Minimum direct gaps: results for crystals of three elements

Calculations with B3LYP in VASP gave minimum direct gaps for 9 crystals of three elements, as tabulated below. Before the calculations, each structure was relaxed with PBEsol. The mean atomic mass is not a calculated result. It follows from the formula.

| crystal | minimum direct gap (eV) | mean atomic mass (u) |
|---|---|---|
| AlHO2 (Pmn2_1) | 8.458 | 15.00 |
| Na3CuO3 (P4_2/mnm) | 3.067 | 25.79 |
| Al3P2N (P3m1) | 1.383 | 26.15 |
| RbTcO4 (I4_1/a) | 5.248 | 41.08 |
| K3Cu3P2 (R-3m) | 2.672 | 46.23 |
| TaVS5 (P2_1/m) | 2.191 | 56.03 |
| CsZnCl3 (R-3m) | 4.995 | 60.93 |
| LaCuS2 (P2_1/c) | 2.699 | 66.64 |
| La2SO2 (P-3m1) | 4.941 | 68.38 |

Of all entries, AlHO2 shows the largest minimum direct gap and Al3P2N the smallest: 8.458 eV against 1.383 eV. The data show no consistent pattern between minimum direct gap and mean atomic mass. Of the crystals, 4 contain oxygen. Their minimum direct gap averages 5.428 eV, against 2.788 eV for the remainder.